For 7 crystals of space group P1, the lattice parameter c, formation energy and lattice parameter b were calculated with optB88-vdW, using SIESTA 5.4.2. The table collects the results.

| crystal | c (Å) | formation energy (eV/atom) | b (Å) |
|---|---|---|---|
| Ta2NbW3C5 | 5.4282 | -0.328 | 5.42 |
| Mg4SiGe2SnN8 | 6.7264 | -0.937 | 5.63 |
| W3Te4S2 | 7.2901 | -0.310 | 5.99 |
| YTaBr7F | 7.6863 | -1.948 | 6.41 |
| YTaIBr7 | 7.7567 | -1.663 | 6.71 |
| YTaBr7Cl | 7.7827 | -1.757 | 6.48 |
| TaNbO5 | 8.6440 | -3.109 | 6.81 |

Crystals with a larger lattice parameter c mostly have a lower formation energy. The tendency does not hold for W3Te4S2 and Ta2NbW3C5. The lattice parameter c of W3Te4S2 is larger (7.2901 Å against 5.4282 Å), but its formation energy is higher (-0.310 eV/atom against -0.328 eV/atom). Of all entries, W3Te4S2 shows the highest formation energy and TaNbO5 the lowest formation energy.